Mean nearest-neighbour distance and density for a set of crystals that contain tin

In UPET, we ran PET-MAD-S 1.6+D3(BJ) calculations on 15 crystals that contain tin. The table holds the resulting mean nearest-neighbour distance and density.

| crystal | mean nearest-neighbour distance (Å) | density (g/cm³) |
|---|---|---|
| CsSnI3 (cubic perovskite) | 3.3410 | 4.468 |
| MgAg2SnTe4 (Aem2) | 2.7595 | 5.463 |
| PtSn2Se6 (P-3m1) | 2.6462 | 6.879 |
| SnPbSbP (R3m) | 2.6421 | 5.503 |
| Sn3Se2S4 (P-3m1) | 2.6173 | 4.958 |
| Sn2SeS3 (P3m1) | 2.5985 | 4.802 |
| Sn4SeS7 (Pm) | 2.5753 | 4.622 |
| ZrSnS4 (Imma) | 2.5636 | 4.008 |
| GeSn3Se3S5 (Pm) | 2.5482 | 4.931 |
| GeSnSe2S2 (Cm) | 2.5095 | 4.993 |
| Ti3Si4SnS16 (I-4m2) | 2.2207 | 2.725 |
| Zr2TiSnN4Cl4 (Fmm2) | 2.2007 | 3.933 |
| Hf2SnO6 (P-3m1) | 2.1775 | 9.840 |
| Na2SrSnO4 (P-6m2) | 2.1563 | 4.205 |
| HfSi2SnO8 (Cmmm) | 1.8323 | 6.712 |

With 9.840 g/cm³, the density of Hf2SnO6 is the highest in this table. The density of Ti3Si4SnS16, 2.725 g/cm³, is the lowest. The density and the mean nearest-neighbour distance vary here without any evident relation to each other.